## Table of band gaps for crystals that contain oxygen

I calculated the band gaps of 20 crystals that contain oxygen with vdW-DF-cx, using SIESTA, and the table lists the results. The structures used here had been relaxed beforehand with PBE, not with the method of the calculations themselves. The mean atomic mass in the table is not a result of the calculations. It follows directly from the formula.

| crystal | mean atomic mass (u) | band gap (eV) |
|---|---|---|
| ZrRuPb2O6 (Pmm2) | 70.3 | 0.000 |
| BaCaHf2O6 (P4/mmm) | 63.0 | 3.524 |
| Sr2HfSnO6 (P4/mmm) | 56.8 | 2.173 |
| La3ScO6 (R-3) | 55.8 | 4.042 |
| ZrHfSnO6 (P3m1) | 53.8 | 2.329 |
| TaAlN2O (Cc) | 50.4 | 2.957 |
| KLaRu2O6 (P4/mmm) | 47.6 | 0.000 |
| LaYH2O2 (P4/nmm) | 43.6 | 2.325 |
| Sr2CaZr2O7 (I4mm) | 42.5 | 3.026 |
| MgZn4CdO6 (Cm) | 41.2 | 0.883 |
| CaSc2HfO6 (R32) | 40.4 | 2.944 |
| HfSi2SnO8 (Pmmm) | 40.1 | 1.568 |
| AlInO3 (R32) | 38.0 | 2.241 |
| HfTi3O8 (Pmm2) | 37.5 | 3.056 |
| ZrTiO4 (P-42_1m) | 33.8 | 2.229 |
| CaSc2NbO6 (R32) | 31.9 | 0.000 |
| NaCoO2 (R-3m) | 28.5 | 0.726 |
| SiGeO4 (C2) | 27.5 | 4.142 |
| SiGeO4 (P6_3) | 27.5 | 4.178 |
| Mg2SiGeO6 (Cm) | 24.5 | 3.067 |

The mean atomic mass does not follow the band gap in any clear way here. The 3 crystals that contain germanium have a mean band gap of 3.796 eV. The others average 2.001 eV.